In this section we compare 9 carbon vacancies. With Tersoff in LAMMPS, we calculate their outward shift of the neighbours and maximum shift of a host atom, which the table lists.

```
crystal  crystal structure                                                                               defect  mean outward shift of neighbours (Å)  max. shift of a host atom (Å)
SiC               wurtzite                                                          C vacancy, cell of 35 atoms                                   0.2                          0.202
SiC7                 P-42m     C vacancy (site 2 of 3), −1% biaxial strain in the (001) plane, cell of 31 atoms                                   0.3                          0.270
SiC2                  P3m1  C vacancy (site 1 of 4), −1.2% biaxial strain in the (0001) plane, cell of 23 atoms                                   0.3                          0.298
Si5C                 I-4m2                                                          C vacancy, cell of 53 atoms                                   0.3                          0.316
Si7C                 P-4m2                                                          C vacancy, cell of 31 atoms                                  -0.1                          0.327
Si9C                 I-4m2                                                          C vacancy, cell of 49 atoms                                   0.4                          0.422
Si3C                  P3m1                                            C vacancy (site 1 of 2), cell of 31 atoms                                   0.2                          0.495
Si3C5                P-43m                                            C vacancy (next to 4 C), cell of 31 atoms                                   0.6                          0.552
Si5C3                   Cm                                            C vacancy (site 3 of 3), cell of 31 atoms                                  -0.2                          1.282
```

The maximum shift of a host atom does not follow the outward shift of the neighbours in any clear way here. The largest outward shift of the neighbours we find is that of the C vacancy in Si3C5, 0.6 Å, and the smallest outward shift of the neighbours is that of the C vacancy in Si5C3, -0.2 Å.